### Results for crystals of space group C2/m: band gaps

The table below gives the band gaps of 7 crystals of space group C2/m, as calculated with PW91 in SIESTA. Structural relaxation had been carried out beforehand with r2SCAN. The mean atomic mass is not a result of the calculations but follows directly from the formula.

```
crystal	band gap (eV)	mean atomic mass (u)
LaYO3	3.92	55.16
ScIn2Cu3O6	1.15	46.77
SrCaZn4P4	0.89	51.31
Sc5In2N7	0.88	39.46
ZrHfSn2S8	0.30	63.63
Si	0.29	28.09
Ge	0.00	72.63
```

No clear relation between the band gap and the mean atomic mass can be seen in this table. The largest band gap in the table is found for LaYO3 (3.92 eV), and the smallest for Ge (0.00 eV). Some of the crystals here exist only on paper, and calculations of this kind cannot show whether all of them can be made.